For 11 crystals that contain selenium, the Poisson's ratio and density were calculated with PBEsol in VASP and collected in the table below.

| crystal | Poisson's ratio | density (g/cm³) |
|---|---|---|
| Mg2SeS (P4/mmm) | 0.221 | 3.52 |
| Zn2CdSe3 (P3m1) | 0.332 | 5.48 |
| Mg2Hg2SeS3 (Fmm2) | 0.369 | 5.24 |
| Cd4TeSe2S (Pm) | 0.368 | 5.55 |
| NbSeF2 (P4/mmm) | 0.316 | 4.30 |
| Mg2ZnCdSe4 (P3m1) | 0.357 | 4.38 |
| SnPb4Se5 (I4/mmm) | 0.263 | 7.97 |
| Cs2CdSeSO6 (R3m) | 0.296 | 4.93 |
| Ba2Se3S (P1) | 0.342 | 4.84 |
| Ge3Te2Se (I4/mmm) | 0.195 | 6.27 |
| Rb2SeCl6 (Fm-3m) | 0.265 | 3.10 |

No crystal in the table exceeded Mg2Hg2SeS3 in Poisson's ratio, which came to 0.369, and none fell below Ge3Te2Se, at 0.195. No clear relation between the density and the Poisson's ratio appeared in this table. Taken separately, the 4 crystals that contain cadmium averaged 0.338 in Poisson's ratio, while the others averaged 0.282.